## Table of mean nearest-neighbour distance, density and density of states near the Fermi level for crystals that contain niobium

For 15 crystals that contain niobium, mean nearest-neighbour distance, density and density of states near the Fermi level were computed with AM05, using VASP 6.6.1, and are collected below.

```
crystal	structure	mean nearest-neighbour distance (Å)	density (g/cm³)	DOS within 0.2 eV of the Fermi level (states/eV per atom)
Nb2WCN2	Amm2	2.1905	10.689	0.13
NbAlCO	P3m1	1.9479	4.962	0.20
Ba2HfNbO6	P4/mmm	2.2301	7.587	0.24
TaNbSe8	P422	2.5620	6.755	0.25
TaNbC2	R-3m	2.2168	11.223	0.33
Ti2NbGe6	C222	2.6512	7.377	0.35
Nb2AsC	P6_3/mmc	2.3282	8.024	0.37
Nb4VC2N3	P-6m2	2.1769	7.791	0.49
ScNbSi4	I4/mmm	2.5811	4.073	0.54
NbMnP2	P-3m1	2.3532	6.342	0.56
NbPdGe	P4/nmm	2.5794	9.261	0.67
TiNbRu2	P4/mmm	2.6488	9.659	0.75
NbRh	P4/mmm	2.7649	10.662	0.80
Ti2NbRu4Mo	Pmmm	2.6247	9.898	0.84
TaNbRhRu5	Pmm2	2.7088	12.898	1.04
```

Sorting by mean nearest-neighbour distance roughly sorts by density of states near the Fermi level as well, with a larger mean nearest-neighbour distance usually meaning a higher density of states near the Fermi level. An exception is TaNbSe8 against Nb4VC2N3. Its mean nearest-neighbour distance is larger (2.5620 Å against 2.1769 Å), yet its density of states near the Fermi level is lower (0.25 states/eV per atom against 0.49 states/eV per atom). Averaged over the 3 crystals that contain ruthenium, the density of states near the Fermi level is 0.88 states/eV per atom. The remaining crystals average 0.41 states/eV per atom. At the top of the range sits TaNbRhRu5, with a density of states near the Fermi level of 1.04 states/eV per atom. Nb2WCN2 is at the bottom with 0.13 states/eV per atom. A pair worth recording: Ti2NbGe6 and TiNbRu2, nearly matched in mean nearest-neighbour distance (2.6512 Å, 2.6488 Å) but clearly apart in density of states near the Fermi level (0.35 states/eV per atom, 0.75 states/eV per atom).